Calculated c-axis phonon-limited resistivity at 300 K and basal-plane Drude plasma energy for crystals of two elements

For this exercise we calculated the c-axis phonon-limited resistivity at 300 K and basal-plane Drude plasma energy of 14 crystals of two elements with PBEsol, using the unnamed plane-wave code, and collected the results in the table.

| crystal | structure | c-axis phonon-limited resistivity at 300 K (μΩ cm) | basal-plane Drude plasma energy (eV) |
|---|---|---|---|
| AgAu | P4/mmm | 2.5 | 8.360 |
| Al3Cu | P4/mmm | 5.2 | 9.879 |
| Pt2Sn | I4/mmm | 3.8 | 6.973 |
| TaMo5 | P4/mmm | 5.7 | 7.601 |
| HfS | NiAs type | 24.0 | 3.854 |
| AgPt5 | P4/mmm | 21.7 | 6.686 |
| Li3Ga2 | R-3m | 14.7 | 5.899 |
| SrPd5 | P6/mmm | 16.0 | 4.337 |
| NbMo2 | P4/mmm | 5.1 | 7.870 |
| NiRu | P4/nmm | 12.2 | 7.388 |
| PtRh | P4/mmm | 5.8 | 9.105 |
| ZrH | P4_2/mmc | 17.1 | 3.463 |
| PtTe | NiAs type | 18.9 | 6.479 |
| ScS | NiAs type | 21.4 | 3.717 |

Compare the basal-plane Drude plasma energy with the c-axis phonon-limited resistivity at 300 K: where the first is higher, the second is usually lower. The tendency does not hold for PtRh and Pt2Sn. The basal-plane Drude plasma energy of PtRh is higher, 9.105 eV against 6.973 eV, but its c-axis phonon-limited resistivity at 300 K, 5.8 μΩ cm, is higher than that of Pt2Sn, 3.8 μΩ cm. The c-axis phonon-limited resistivity at 300 K ranges from 2.5 μΩ cm for AgAu to 24.0 μΩ cm for HfS.